The table below gives the volume per atom and density of 11 crystals of space group P-42m, calculated with PET-MAD-S 1.6 in UPET. The column of mean atomic mass follows directly from each formula rather than from the calculations.

| crystal | volume per atom (Å³) | mean atomic mass (u) | density (g/cm³) |
|---|---|---|---|
| Li6WSiTe8 | 35.964 | 80 | 3.678 |
| BaNaGa2InP4 | 26.699 | 60 | 3.721 |
| TiSi2Ge4Sn | 24.164 | 64 | 4.409 |
| Y2TiAlN4 | 14.379 | 39 | 4.456 |
| ZnCdCu4Sn2S8 | 20.560 | 58 | 4.674 |
| Al2InBN4 | 10.234 | 29 | 4.779 |
| AlGa2InAs4 | 24.174 | 73 | 4.988 |
| Cu2AuAsS4 | 19.489 | 66 | 5.615 |
| Cu2AuAsSe4 | 22.871 | 89 | 6.488 |
| Cu2AuAsTe4 | 28.195 | 114 | 6.695 |
| ZrHf3O8 | 11.155 | 63 | 9.362 |

Where the volume per atom is larger, the mean atomic mass is generally higher too. BaNaGa2InP4 is an exception: its volume per atom is larger than that of Cu2AuAsS4 (26.699 Å³ against 19.489 Å³), yet its mean atomic mass is lower (60 u against 66 u). Going down the group, the volume per atom increases steadily: Cu2AuAsS4 19.489 Å³, Cu2AuAsSe4 22.871 Å³, Cu2AuAsTe4 28.195 Å³.